# Crystals that contain calcium and their calculated Poisson's ratio, minimum optical phonon frequency and Young's modulus

We consider 9 crystals that contain calcium. Their Poisson's ratio, minimum optical phonon frequency and Young's modulus were calculated at the MACE-MPA-0 level with MACE 0.3.16 and are listed in the table.

\begin{tabular}{lrrrr}
\hline
crystal & structure & Poisson's ratio & min. optical phonon at Γ (cm⁻¹) & Young's modulus (GPa) \\
\hline
CaMgPt3O8 & R3m & 0.3521 & 124.2 & 105.29 \\
CaZn10Cd & P6/mmm & 0.3496 & -34.6 & 49.09 \\
SrCaNb2O6 & Pmm2 & 0.3317 & 58.2 & 160.38 \\
CaHfTa2O8 & P2 & 0.3305 & 88.8 & 146.96 \\
SrCaRu2O6 & Amm2 & 0.3062 & 104.4 & 175.33 \\
BaCaHf2O6 & P4/mmm & 0.2752 & -133.3 & 221.18 \\
Ba4CaO5 & I4/m & 0.2619 & -152.3 & 94.25 \\
BaSrCa2Sb2O & I4mm & 0.2352 & 59.7 & 68.17 \\
Ca3SbN & Pm-3m & 0.2014 & 112.9 & 106.35 \\
\hline
\end{tabular}

- The values of the minimum optical phonon frequency span a range between Ba4CaO5, at −152.3 cm⁻¹, and CaMgPt3O8, at 124.2 cm⁻¹.
- The data give no clear sign that the Poisson's ratio depends on the minimum optical phonon frequency.
- Averaged over the 3 crystals that contain barium, the minimum optical phonon frequency is −75.3 cm⁻¹. For the remaining crystals, the average is 75.7 cm⁻¹.

In the phonon table, a negative frequency denotes an imaginary mode, which indicates that the structure is not stable in this form.